### Defect formation energy and maximum shift of a host atom of point defects in crystals that contain titanium

Here we compare 8 point defects in crystals that contain titanium by their defect formation energy and maximum shift of a host atom. All values come from calculations with PET-MAD-S 1.6 in UPET 0.3.1.

| crystal | crystal structure | defect | defect formation energy (eV) | max. shift of a host atom (Å) |
|---|---|---|---|---|
| BaTi2PbO6 | P4mm | Pb interstitial, cell of 31 atoms | 7.558 | 1.0 |
| Ti6CN5 | C2/m | C interstitial, cell of 25 atoms | 5.578 | 0.6 |
| Zr2TiN3 | P-3m1 | B interstitial, cell of 25 atoms | 4.422 | 0.5 |
| TiSiGe | F222 | Ti vacancy (next to 4 Ge and 6 Si), cell of 35 atoms | 3.532 | 0.2 |
| Ti2AlGa | Pmmm | Ga vacancy, cell of 31 atoms | 2.929 | 0.0 |
| Ti3AlN4 | P3m1 | Li interstitial, cell of 33 atoms | 1.532 | 0.2 |
| ZrTiSi2 | Pmc2_1 | Zr-on-Ti antisite, cell of 32 atoms | -0.433 | 0.1 |
| HfTiS4 | Pc | Hf-on-Ti antisite, cell of 24 atoms | -1.082 | 0.1 |

The smallest maximum shift of a host atom belongs to the Ga vacancy in Ti2AlGa (0.0 Å), the largest maximum shift of a host atom to the Pb interstitial in BaTi2PbO6 (1.0 Å). As a rule, the defect formation energy is higher where the maximum shift of a host atom is larger. The Zr-on-Ti antisite in ZrTiSi2 runs against this tendency: its maximum shift of a host atom is larger than that of the Ga vacancy in Ti2AlGa (0.1 Å against 0.0 Å), yet its defect formation energy is lower (-0.433 eV against 2.929 eV).